I calculated the minimum direct gap, effective hole mass and effective electron mass of 14 crystals of four elements with r2SCAN, using VASP, and put the results in the table below. I took the crystal structures from an earlier relaxation with rev-vdW-DF2 and did not relax them again. I didn't compute the mean atomic mass. It is simply worked out from the formula.

| crystal | structure | minimum direct gap (eV) | mean atomic mass (u) | hole mass (mₑ) | electron mass (mₑ) |
|---|---|---|---|---|---|
| GeBi2Sb2Te7 | P-3m1 | 0.362 | 135.6 | 0.048 | 0.091 |
| Ga2B2AsN3 | P-6m2 | 0.891 | 34.8 | 0.214 | 0.208 |
| Pb4TeSeS2 | Pmm2 | 0.615 | 137.4 | 0.259 | 0.288 |
| Ge8Te3Se4S | Pm | 0.573 | 82.0 | 0.261 | 0.271 |
| GaBiTeSe2 | Cm | 0.887 | 112.8 | 0.274 | 0.338 |
| Ge4TeSeS2 | Pm | 0.901 | 70.2 | 0.290 | 0.309 |
| AlB5P2N4 | P3m1 | 1.183 | 16.6 | 0.455 | 0.802 |
| Ti2GePbO6 | P4mm | 2.844 | 47.2 | 0.605 | 1.100 |
| Mg2CdSn5Se8 | Pm | 0.934 | 86.6 | 1.014 | 0.279 |
| WMoTe3S | P3m1 | 0.445 | 115.8 | 1.092 | 0.785 |
| CaCdSnO3 | P4mm | 1.279 | 53.2 | 1.195 | 0.419 |
| HgPbSeS | P6_3mc | 1.073 | 129.7 | 1.426 | 0.252 |
| Mg2CdSn5O8 | Pm | 1.260 | 55.2 | 1.647 | 0.521 |
| Al2GaBN4 | Pmm2 | 2.634 | 23.8 | 2.250 | 0.345 |

Crystals with a larger effective hole mass mostly have a larger minimum direct gap as well, though not in every case. It doesn't hold for every pair. For WMoTe3S I get an effective hole mass of 1.092 mₑ and a minimum direct gap of 0.445 eV, for Ga2B2AsN3 an effective hole mass of 0.214 mₑ and a minimum direct gap of 0.891 eV, so WMoTe3S has the larger effective hole mass but its minimum direct gap is smaller. Al2GaBN4 has the largest effective hole mass in the table at 2.250 mₑ, and GeBi2Sb2Te7 has the smallest effective hole mass at 0.048 mₑ.